# Computed outward shift of the neighbours, defect formation energy and maximum shift of a host atom: point defects in crystals that contain aluminium

For 17 point defects in crystals that contain aluminium, the outward shift of the neighbours, defect formation energy and maximum shift of a host atom were calculated with PET-OMat-S. The calculations were run in UPET, and the results are collected in the table.

```
crystal	crystal structure	defect	mean outward shift of neighbours (Å)	defect formation energy (eV)	max. shift of a host atom (Å)
AlGaO3	R3c	Al vacancy, cell of 39 atoms	0.2	11.71	0.27
Al3InN4	P3m1	Al vacancy (site 5 of 6), cell of 47 atoms	0.3	8.70	0.35
Mg4NbAlO8	I-4	Mg vacancy, cell of 27 atoms	0.2	7.77	0.49
ScAlGaN3	P3m1	Al vacancy (site 2 of 2), cell of 35 atoms	1.3	7.32	1.64
AlB4P5	Cm	P vacancy (site 4 of 5), cell of 29 atoms	0.3	5.15	0.41
Al4GaAs5	Imm2	As vacancy (next to 3 Al and 1 Ga), cell of 29 atoms	-0.2	3.53	0.33
Al5AsP2N2	R3m	N vacancy (site 1 of 2), cell of 29 atoms	0.1	3.16	0.94
AlGa5As4P2	R3	P vacancy (next to 4 Ga), cell of 23 atoms	-0.2	3.08	0.22
Al4CoIr2	R-3m	Ir-on-Al antisite (13-fold site), cell of 28 atoms	0.0	2.08	0.06
Al3PN2	Imm2	P vacancy, cell of 29 atoms	-0.1	2.06	0.35
CrAlMo	I4mm	Cr vacancy, cell of 26 atoms	0.0	1.77	0.07
Al3CoPtRh	P4mm	Al vacancy (next to 4 Pt and 4 Rh), cell of 23 atoms	0.0	1.64	0.07
ZrAl3	I4/mmm	Al vacancy (site 3 of 3), cell of 31 atoms	0.0	0.89	0.04
Ti2Al2RhRu3	I-4m2	Ru-on-Rh antisite, cell of 32 atoms	0.0	0.78	0.03
Sc2Ta2Al3	P6/mmm	Ta-on-Sc antisite, cell of 28 atoms	0.0	0.64	0.04
Al2Ga2AsP3	Amm2	P-on-As antisite, cell of 32 atoms	-0.1	-0.29	0.07
InAlN2	P3m1	Al-on-In antisite, cell of 36 atoms	-0.2	-3.24	0.23
```

When the crystals are compared by maximum shift of a host atom, those with the larger values are mostly found to have a higher defect formation energy too. The N vacancy in Al5AsP2N2 and the Al vacancy in AlGaO3 go against this. Although the maximum shift of a host atom of the N vacancy in Al5AsP2N2 (0.94 Å) is larger than that of the Al vacancy in AlGaO3 (0.27 Å), a lower defect formation energy is obtained for the N vacancy in Al5AsP2N2: 3.16 eV against 11.71 eV. Of all crystals in the table, the Ru-on-Rh antisite in Ti2Al2RhRu3 has the smallest maximum shift of a host atom (0.03 Å) and the Al vacancy in ScAlGaN3 the largest (1.64 Å). All defects are taken as neutral. Their energies are given for atoms exchanged with the pure elements.